Minimum direct gap and electron affinity, computed for films with (010) faces

Below you'll find the minimum direct gap and electron affinity of 10 films with (010) faces. Everything was calculated in VASP at the r2SCAN level.

| crystal | crystal structure | film | minimum direct gap (eV) | electron affinity (eV) |
|---|---|---|---|---|
| In5AsP3N(010) | Imm2 | 8.2 Å | 0.578 | 4.524 |
| SnPb4Te2S3(010) | I4mm | 12.5 Å | 0.645 | 3.299 |
| OsP2(010) | Pnnm | 5.9 Å | 0.661 | 4.857 |
| ScIn2Cu3O6(010) | C2/m | 14.8 Å | 0.847 | 3.457 |
| CuAgS(010) | Cmcm | 10.1 Å | 1.108 | 4.361 |
| In5Sb2AsP2(010) | Cm | 8.7 Å | 1.273 | 3.820 |
| InAlN2(010) | Pna2_1 | 16.6 Å | 1.737 | 3.983 |
| ZnCdSe2(010) | Pmc2_1 | 7.2 Å | 2.046 | 3.839 |
| SiGeO4(010) | Pc | 21.2 Å | 3.550 | 4.799 |
| CaH2(010) | Pnma | 3.6 Å | 4.213 | 1.648 |

OsP2(010) has the largest electron affinity here, 4.857 eV. At the other end is CaH2(010), with 1.648 eV. Sorting by minimum direct gap doesn't put electron affinity in any recognisable order here.